All values below come from r2SCAN calculations in VASP 6.6.1 and give the ionisation energy, mean nearest-neighbour distance and minimum direct gap of 13 films with (100) faces.

| crystal | crystal structure | film | ionisation energy (eV) | mean nearest-neighbour distance (Å) | minimum direct gap (eV) |
|---|---|---|---|---|---|
| NaZnSb(100) | P4/nmm | 8.8 Å | 3.548 | 2.820 | 0.48 |
| Cs2PdI6(100) | I4/mmm | 13.3 Å | 6.171 | 2.977 | 0.72 |
| B2Te5(100) | I4/m | 11.5 Å | 5.284 | 2.359 | 0.87 |
| YSc4N5(100) | I4/m | 14.4 Å | 3.600 | 2.171 | 1.01 |
| AlGa2SbAs2(100) | I-4m2 | 8.2 Å | 4.989 | 2.475 | 1.11 |
| ZrSe2(100) | Pca2_1 | 10.0 Å | 4.351 | 2.591 | 1.25 |
| InAlN2(100) | Pna2_1 | 8.6 Å | 5.415 | 1.891 | 1.49 |
| Al2GaSbAs2(100) | I-4m2 | 4.2 Å | 5.290 | 2.433 | 1.50 |
| AlInAs2(100) | Pmn2_1 | 8.3 Å | 5.445 | 2.484 | 1.64 |
| Al4GaSb5(100) | Imm2 | 4.4 Å | 5.319 | 2.612 | 1.69 |
| HfSnO4(100) | Cmmm | 10.2 Å | 7.534 | 2.016 | 1.78 |
| GeO2(100) | rutile | 8.9 Å | 8.864 | 1.848 | 2.91 |
| Al2O3(100) | C2/m | 5.7 Å | 7.305 | 1.781 | 5.22 |

Crystals with a larger minimum direct gap tend to have a higher ionisation energy as well. Exceptions exist, among them ZrSe2(100) and Cs2PdI6(100). The minimum direct gap of ZrSe2(100) is larger (1.25 eV versus 0.72 eV), while its ionisation energy is lower (4.351 eV versus 6.171 eV). At the top in minimum direct gap stands Al2O3(100) with 5.22 eV, at the bottom NaZnSb(100) with 0.48 eV.